The table lists 8 point defects in crystals that contain nitrogen with their distance to the site's neighbours, change in volume per atom and density of states near the Fermi level. All values were calculated with r2SCAN+rVV10 in VASP.

```
crystal     crystal structure                                           defect  mean distance to neighbours (Å)  change in volume (%)  DOS within 0.4 eV of the Fermi level (states/eV per atom)
Zr2HfTi2N5                R3m                                            20% S                             2.60                  10.4                                                        0.4
ZrN                 NiAs type                                            25% P                             2.59                  11.5                                                        0.4
Zr3Hf2N5                 C2/m                                            20% C                             2.27                   1.8                                                        0.3
Ti5C2N3                  R-3m                                            25% B                             2.20                   1.1                                                        0.3
W2N3                 P6_3/mmc                       Nb-doped, cell of 40 atoms                             2.16                   0.3                                                        0.4
CrWN2                    Pmm2  25% Nb, −1.6% biaxial strain in the (001) plane                             2.15                   0.7                                                        0.6
Ti4ZnPbN2               P-6m2                                            25% O                             2.11                   0.1                                                        0.6
Al2InPN2                 P3m1                                            25% C                             2.08                   1.2                                                        0.2
```

Here distance to the site's neighbours and change in volume per atom mostly rise together. A larger distance to the site's neighbours usually comes with a larger change in volume per atom. Nb-doped W2N3 is an exception. Its distance to the site's neighbours is larger than that of Al2InPN2 with 25% C (2.16 Å against 2.08 Å). Yet its change in volume per atom is smaller: 0.3 % against 1.2 %. The largest distance to the site's neighbours belongs to Zr2HfTi2N5 with 20% S, with 2.60 Å. The smallest distance to the site's neighbours belongs to Al2InPN2 with 25% C, with 2.08 Å. For the 3 crystals that contain zirconium, the distance to the site's neighbours averages 2.49 Å. For all the others it averages 2.14 Å.